The values below are calculated with PBE in Quantum ESPRESSO and cover the density, elastic constant C12 and Young's modulus of 10 crystals that contain iridium. The mean atomic mass is fixed by the formula and needs no calculation. Volumes from PBE usually exceed measured values slightly, so the resulting densities are slightly too low.

```
crystal    structure  density (g/cm³)  mean atomic mass (u)  C12 (GPa)  Young's modulus (GPa)
LiIn2Ir      Heusler             10.2                   107         93                 104.65
HfIr3     Cu3Au type             20.1                   189        213                 393.73
IrSn2       fluorite             10.7                   143         86                  91.43
Al4RhIr3       Im-3m             12.0                    98        169                 264.48
Al2RhIr       P4/mmm             10.6                    87        161                 249.67
ZrIrSi3         I4mm              7.5                    74        139                  93.62
AlIr       CsCl type             13.3                   110        195                 237.48
NbIr3     Cu3Au type             18.5                   167        213                 501.52
FeIr3     Cu3Au type             18.8                   158        208                 403.92
ZrIr3     Cu3Au type             17.6                   167        202                 383.86
```

The Young's modulus ranges from 91.43 GPa for IrSn2 to 501.52 GPa for NbIr3. Crystals with a higher elastic constant C12 tend to have a higher Young's modulus as well, although the trend is not strict. The tendency does not hold for HfIr3 and FeIr3. With an elastic constant C12 of 213 GPa, HfIr3 exceeds FeIr3 (208 GPa) in this respect, but its Young's modulus of 393.73 GPa is lower than that of FeIr3, which is 403.92 GPa.